**Table of band gap and effective electron mass for crystals that contain oxygen**

The table lists the band gap and effective electron mass of 9 crystals that contain oxygen, calculated with mBJ in VASP 6.6.1. The crystal structures had been relaxed beforehand with a different method, PBE.

```
crystal,structure,band gap (eV),electron mass (mₑ)
Sr2ScNbO6,P4/mmm,1.56,0.561
Ag2CO3,C2/m,2.41,0.633
AgReO4,I4_1/a,2.77,2.694
CaCrO4,I4_1/amd,2.93,2.306
MgZnO2,Pmn2_1,3.45,0.414
AlInO3,R3c,4.05,0.354
ZrHfO4,Pban,5.45,1.270
Na2SeO4,Fddd,6.50,0.946
SiO2,P3_121,8.29,0.574
```

No clear trend links the band gap to the effective electron mass here. Of all entries, AgReO4 has the largest effective electron mass (2.694 mₑ) and AlInO3 the smallest effective electron mass (0.354 mₑ).